# Films that contain selenium: calculated mean nearest-neighbour distance, band gap, electron affinity and ionisation energy

Using GPAW 26.7.0, we computed the mean nearest-neighbour distance, band gap, electron affinity and ionisation energy of 10 films that contain selenium at the PBEsol level. The results are listed in the table.

| crystal | crystal structure | film | mean nearest-neighbour distance (Å) | band gap (eV) | electron affinity (eV) | ionisation energy (eV) |
|---|---|---|---|---|---|---|
| Zn3BeSeS3(11-20) | P3m1 | 5.6 Å | 2.208 | 2.62 | 3.499 | 6.12 |
| Mg2TeSe(11-20) | – | 9 Å, Se at the surface | 2.584 | 2.65 | 3.445 | 6.10 |
| SnSe2(110) | I-42d | 8.2 Å | 2.476 | 1.13 | 4.807 | 5.93 |
| GaInSeS(100) | Pmn2_1 | 3.9 Å | 2.467 | 1.10 | 4.505 | 5.61 |
| Ga2Se3(010) | Cc | 17.5 Å | 2.386 | 1.26 | 4.112 | 5.37 |
| Pt2Se3S(010) | Cm | 3.7 Å | 2.273 | 0.77 | 4.266 | 5.04 |
| GeSnSeS(110) | Pmc2_1 | 11.7 Å | 2.498 | 0.80 | 4.090 | 4.89 |
| Os3Te2Se4(001) | – | 9 Å, Te at the surface | 2.419 | 0.24 | 4.365 | 4.60 |
| PdPtSe4(010) | P2_1/c | 11.8 Å | 2.389 | 0.15 | 4.453 | 4.60 |
| GePbSeS(010) | Pmn2_1 | 11.5 Å | 2.615 | 0.60 | 3.020 | 3.62 |

Among the crystals considered, Zn3BeSeS3(11-20) has the highest ionisation energy (6.12 eV), whereas GePbSeS(010) has the lowest ionisation energy (3.62 eV). The ionisation energy and the band gap are positively correlated: where the ionisation energy is higher, the band gap is usually larger too. For PdPtSe4(010) and GePbSeS(010) the trend is reversed: PdPtSe4(010) has the higher ionisation energy of the two (4.60 eV against 3.62 eV), while its band gap is smaller (0.15 eV against 0.60 eV).